Calculated lattice parameter a and formation energy for crystals with the zinc-blende structure

Calculations with PET-OMAD-S+D3(BJ) in UPET give the lattice parameter a and formation energy shown here. The set holds 10 crystals with the zinc-blende structure.

| crystal | a (Å) | formation energy (eV/atom) |
|---|---|---|
| BAs | 4.74 | −0.026 |
| InAs | 6.03 | −0.126 |
| CdTe | 6.41 | −0.272 |
| CuCl | 5.23 | −0.377 |
| AlP | 5.43 | −0.512 |
| ZnSe | 5.58 | −0.603 |
| GaN | 4.47 | −0.678 |
| MgSe | 5.87 | −1.174 |
| BeS | 4.79 | −1.186 |
| LiBr | 5.70 | −1.738 |

At the top of the range is BAs, with the highest formation energy: −0.026 eV/atom. At the bottom is LiBr, with −1.738 eV/atom. No clear link between formation energy and lattice parameter a appears here.